### Point defects in crystals that contain tungsten: distance to the site's neighbours and change in volume per atom

Each row is one of 19 point defects in crystals that contain tungsten. The distance to the site's neighbours and change in volume per atom come from calculations with PBE. The program was VASP 6.6.1.

| crystal | crystal structure | defect | mean distance to neighbours (Å) | change in volume (%) |
|---|---|---|---|---|
| Co3W | P6_3/mmc | Mo-doped, cell of 24 atoms | 2.5473 | −0.10 |
| TaWCN | Pmm2 | 12.5% Nb | 2.2503 | −0.02 |
| W3MoO12 | P4mm | Nb-doped, cell of 32 atoms | 1.9336 | 1.13 |
| AlW2N | P6_3/mmc | O-doped, cell of 32 atoms | 2.2520 | 0.21 |
| WMoPb2O8 | I-4 | Ga-doped, cell of 24 atoms | 2.7142 | −0.80 |
| Ir3WO8 | Cmmm | As-doped, cell of 24 atoms | 2.2187 | 5.36 |
| W4Si7Ge | Pm | 7.14% In | 2.7437 | 2.81 |
| NaNbWO6 | R3 | V-doped, cell of 36 atoms | 1.9213 | −0.33 |
| Co6WMo | P-6m2 | 8.33% Ni | 2.5380 | 0.18 |
| RuWN | P4/nmm | 25% C | 2.0887 | 1.05 |
| HfWO5 | Pm | 20% N, +2% biaxial strain in the (100) plane | 2.0091 | 0.93 |
| W2MoSi6 | C2/m | As-doped, cell of 27 atoms | 2.6675 | 0.96 |
| W3MoSi7Ge | Amm2 | Hf-doped, cell of 24 atoms | 2.6872 | 2.09 |
| WB2 | P6_3/mmc | C-doped, cell of 48 atoms | 1.6888 | −0.26 |
| VW | Cmmm | 12.5% Ti | 2.7184 | 1.10 |
| WMo2Si6 | C222 | 4.17% Al | 2.6485 | 0.44 |
| WMoSi4 | P4/mmm | V-doped, cell of 24 atoms | 2.5928 | −0.75 |
| HfWO4 | Cmmm | 25% Sb, −1% biaxial strain in the (001) plane | 2.2449 | 2.44 |
| TiCo6W | P4/mmm | Zr-doped, cell of 32 atoms | 2.6033 | 1.47 |

- These crystals show no clear relation between distance to the site's neighbours and change in volume per atom.
- Of all the crystals here, As-doped Ir3WO8 has the largest change in volume per atom: 5.36 %. At the other end sits Ga-doped WMoPb2O8, with −0.80 %.
- Compare Ga-doped WMoPb2O8 and Hf-doped W3MoSi7Ge. The distance to the site's neighbours is nearly equal, 2.7142 Å against 2.6872 Å, but the change in volume per atom is not: −0.80 % for Ga-doped WMoPb2O8, 2.09 % for Hf-doped W3MoSi7Ge.